For 12 crystals of space group I-4m2 that contain phosphorus, mean nearest-neighbour distance, density, band gap and formation energy were calculated with PBEsol, using VASP 6.6.1. The results are tabulated below.

| crystal | mean nearest-neighbour distance (Å) | density (g/cm³) | band gap (eV) | formation energy (eV/atom) |
|---|---|---|---|---|
| LuYP2O8 | 1.669 | 5.39 | 5.978 | -3.131 |
| In5AsP2N2 | 2.357 | 5.72 | 0.000 | 0.022 |
| In5SbAs2P2 | 2.615 | 5.33 | 0.000 | -0.147 |
| Lu2VPO8 | 1.733 | 6.40 | 3.060 | -3.079 |
| Ga5As2P3 | 2.381 | 4.66 | 1.170 | -0.359 |
| CaLiNiP2 | 2.425 | 3.85 | 0.000 | -0.893 |
| Al5AsP2N2 | 2.133 | 3.09 | 0.000 | -0.637 |
| Ti4PC | 2.144 | 4.25 | 0.000 | -0.536 |
| Al3Ga4As6P | 2.438 | 4.45 | 1.013 | -0.381 |
| Ga5AsP2N2 | 2.165 | 5.12 | 0.000 | -0.233 |
| Ga2BP3 | 2.190 | 3.97 | 0.523 | -0.223 |
| In5Sb2P3 | 2.622 | 5.24 | 0.000 | -0.105 |

At the top of the mean nearest-neighbour distance range is In5Sb2P3 with 2.622 Å. At the bottom is LuYP2O8 with 1.669 Å. In most pairs of crystals, the one with the larger mean nearest-neighbour distance also has the higher formation energy. The tendency does not hold for CaLiNiP2 and Ga5AsP2N2. Despite a larger mean nearest-neighbour distance (2.425 Å against 2.165 Å), CaLiNiP2 has a lower formation energy, -0.893 eV/atom against -0.233 eV/atom. Likewise, Al3Ga4As6P does not follow the tendency when set against In5AsP2N2. Its mean nearest-neighbour distance is larger (2.438 Å compared with 2.357 Å), and still its formation energy is lower (-0.381 eV/atom compared with 0.022 eV/atom). Replacing one element by the next heavier one in its group raises mean nearest-neighbour distance each time: Al5AsP2N2 2.133 Å, Ga5AsP2N2 2.165 Å, In5AsP2N2 2.357 Å.